Change in volume per atom, density of states near the Fermi level and distance to the site's neighbours in a set of point defects in crystals that contain rhenium

The table below gives the change in volume per atom, density of states near the Fermi level and distance to the site's neighbours of 13 point defects in crystals that contain rhenium, calculated with PBE in the unnamed plane-wave code.

```
crystal     crystal structure                      defect  change in volume (%)  DOS within 0.4 eV of the Fermi level (states/eV per atom)  mean distance to neighbours (Å)
Sr2MgReO6               Fm-3m   S-doped, cell of 40 atoms                  3.94                                                      0.302                            2.275
NbReSi                  P-62m  As-doped, cell of 27 atoms                  1.38                                                      0.506                            2.589
Re7B3                  P6_3mc                     8.33% S                  1.30                                                      0.557                            2.320
ReMoTe2S2                Imm2  Nb-doped, cell of 24 atoms                  1.11                                                      0.471                            2.394
ScTaNb2Re2               Imm2                    12.5% Zr                  0.83                                                      0.565                            2.737
Pd3Ru3Re2                C2/m  Au-doped, cell of 32 atoms                  0.75                                                      1.075                            2.798
ReB2                 P6_3/mmc  Ti-doped, cell of 24 atoms                  0.38                                                      0.230                            2.280
ReMoO6                   P4mm   V-doped, cell of 32 atoms                  0.18                                                      0.171                            1.920
TaRe                     Cmmm  Mo-doped, cell of 32 atoms                  0.16                                                      0.547                            2.777
ScNb3Re2                 Imm2  Zr-doped, cell of 36 atoms                  0.10                                                      0.585                            3.187
FeReAs                  P-62m  Ge-doped, cell of 27 atoms                 −0.07                                                      0.829                            2.286
Re2C                 P6_3/mmc   N-doped, cell of 24 atoms                 −0.10                                                      0.261                            2.174
HgReO3       cubic perovskite  Ga-doped, cell of 40 atoms                 −0.23                                                      0.508                            2.015
```

At 3.94 %, the change in volume per atom of S-doped Sr2MgReO6 is the largest in the set. At the other end is Ga-doped HgReO3, with −0.23 %. No clear trend links the distance to the site's neighbours to the change in volume per atom in the data shown. The distance to the site's neighbours of S-doped Sr2MgReO6, 2.275 Å, is close to the 2.280 Å of Ti-doped ReB2. Their values of the change in volume per atom are well apart, 3.94 % and 0.38 %.